### Films with (110) faces that contain chlorine: calculated electron affinity, band gap and ionisation energy

The following table contains calculated values of the electron affinity, band gap and ionisation energy for 6 films with (110) faces that contain chlorine. The calculations were performed in VASP with r2SCAN. The crystal structures used here had previously been relaxed with PBE.

```
crystal       crystal structure    film  electron affinity (eV)  band gap (eV)  ionisation energy (eV)
AgCl(110)             rock salt  11.9 Å                   4.407           1.53                    5.94
Rb2BrCl(110)             P4/mmm  14.5 Å                   0.995           4.66                    5.65
KCl(110)              CsCl type  16.3 Å                   0.797           5.06                    5.85
NaCl(110)             rock salt  18.1 Å                   1.438           5.14                    6.58
CsRbClF(110)               P4mm   9.5 Å                   0.730           5.22                    5.95
BaCl2(110)             fluorite  12.9 Å                   0.957           5.47                    6.43
```

A tendency is apparent: where the ionisation energy is higher, the band gap is usually larger as well. This does not hold for AgCl(110) and Rb2BrCl(110). The ionisation energy is 5.94 eV for AgCl(110) and 5.65 eV for Rb2BrCl(110), whereas the band gap is 1.53 eV for AgCl(110) and 4.66 eV for Rb2BrCl(110), so that the band gap of AgCl(110) is smaller.